**Band gaps of crystals that contain indium**

For 19 crystals that contain indium we computed the band gaps with LDA in GPAW with local orbitals, and the results are collected in the table. Before these calculations, the structures had already been relaxed with PBE. The mean atomic mass is not a calculated property here. It is taken straight from the composition given by the formula.

| crystal | structure | band gap (eV) | mean atomic mass (u) |
|---|---|---|---|
| GaInSbP | Pm | 0.0 | 84.32 |
| ScAlGaInO6 | R3 | 3.0 | 35.25 |
| GaInO3 | Pnma | 1.3 | 46.51 |
| In3SbAsP | P3m1 | 0.0 | 95.35 |
| InAlN2 | P3m1 | 0.9 | 42.45 |
| Sc2In3BN6 | Cm | 0.9 | 44.10 |
| Ga2In3BN6 | Cm | 0.4 | 48.23 |
| Y2In3BN6 | Cm | 0.4 | 51.43 |
| InPN2 | P3m1 | 0.0 | 43.45 |
| In2SbAs | P3m1 | 0.0 | 106.58 |
| Al5InP6 | Cm | 1.7 | 36.30 |
| Al5InSb6 | Cm | 0.7 | 81.69 |
| Ga2InBi3 | P3m1 | 0.0 | 146.87 |
| Al5InAs6 | Cm | 1.0 | 58.27 |
| ScAl2InO6 | R3 | 3.3 | 30.97 |
| ScGa2InO6 | R3 | 2.5 | 39.52 |
| InBN2 | P3m1 | 0.8 | 38.41 |
| GaInSb2 | P3m1 | 0.0 | 107.02 |
| GaInN2 | P3m1 | 0.2 | 53.14 |

The band gap and the mean atomic mass broadly run against each other here. Where the band gap is larger, the mean atomic mass is mostly lower. An example that breaks the trend is Al5InSb6, which has a larger band gap than InPN2 (0.7 eV and 0.0 eV) but a mean atomic mass that is higher (81.69 u and 43.45 u).

We see the same kind of deviation for GaInO3 relative to InBN2. Its band gap is larger (1.3 eV, compared with 0.8 eV for InBN2), and still its mean atomic mass is higher, at 46.51 u as opposed to 38.41 u. In Al5InP6 1.7 eV, Al5InAs6 1.0 eV, Al5InSb6 0.7 eV a single element steps down its group while the rest stays the same. The band gap falls steadily along this series. With LDA, calculated band gaps usually come out smaller than those found by measurement.